### Results for crystals that contain strontium: band gaps

This table holds calculated band gaps for 14 crystals that contain strontium. The calculations used G0W0@PBE and were run in VASP. The geometries come from a prior relaxation carried out with PBE. Unlike the other columns, the mean atomic mass follows from the formula alone and needs no calculation.

```
crystal     structure  band gap (eV)  mean atomic mass (u)
BaSrF4         P4/mmm           9.45                  50.2
RbSrLaTeO6      F-43m           5.07                  53.6
Sr2ZrTiO6        I4/m           4.21                  41.0
BaSrO2           R-3m           4.02                  64.2
Sr2ZrTiO6        Amm2           3.93                  41.0
BaSrHfTiO6      F-43m           3.90                  54.7
KSrLaWO6        F-43m           3.76                  54.5
Sr2SeS         P4/mmm           3.69                  71.6
Sr2ZrTiO6        P4mm           3.58                  41.0
SrMoGeO6         P312           3.46                  39.1
SrTe        rock salt           2.90                 107.6
SrTi2SnO6      P4/mmm           2.86                  39.8
Sr2TiPbO6        I4/m           2.55                  52.6
Sr2TeO           R-3m           2.07                  79.7
```

In this table, the mean atomic mass and the band gap show no clear relation. In this set, BaSrF4 has the largest band gap and Sr2TeO the smallest band gap, with values of 9.45 eV and 2.07 eV. For the crystals that contain barium, 3 in all, the mean band gap comes to 5.79 eV, against 3.46 eV for the remaining ones.